Below are 19 crystals that contain oxygen. For each one, the table gives band gap, shear modulus and elastic constant C11. The values come from PBEsol calculations in the unnamed plane-wave code. These results say nothing about whether each crystal can be made. Some of them exist only on paper.

```
crystal    structure  band gap (eV)  shear modulus (GPa)  C11 (GPa)
Ba2ZrNbO6     P4/mmm           0.00                95.85        344
K3W4O12        Im-3m           0.00               135.39        521
Ca2Ti2O5      P4/mmm           0.00                71.73        331
TiSiO4         I-4m2           2.15                94.51        392
CdO         wurtzite           0.00                16.09        137
KAsO2           R-3m           0.47                50.31        172
TiFe2O4       spinel           0.00                52.28        260
InCuO2      P6_3/mmc           0.35                37.01        178
Cr2CdO4       spinel           0.84                54.54        230
MoO3          P6/mmm           0.00               106.63        357
Zr3O2           R-3c           0.00               109.76        345
TaAlPb2O6      Fm-3m           2.62                97.37        295
LaSc2BiO6         R3           2.98                64.66        259
In2O3            R-3           1.17                59.83        266
Ba8Sb4H2O     I4/mmm           0.52                21.56         71
TiAlO3           R3c           0.00                89.61        372
MgSnO3           R32           2.30                79.75        273
Na2TaNbO6         R3           2.69                66.04        232
ZnSiO3           R-3           3.90                67.69        431
```

K3W4O12 has the highest elastic constant C11, at 521 GPa. Ba8Sb4H2O has the lowest, at 71 GPa. Shear modulus and elastic constant C11 tend to go together. Where the shear modulus is higher, the elastic constant C11 is usually higher too. Compare TaAlPb2O6 with ZnSiO3. TaAlPb2O6 has the higher shear modulus: 97.37 GPa against 67.69 GPa. Its elastic constant C11 is lower, though: 295 GPa against 431 GPa.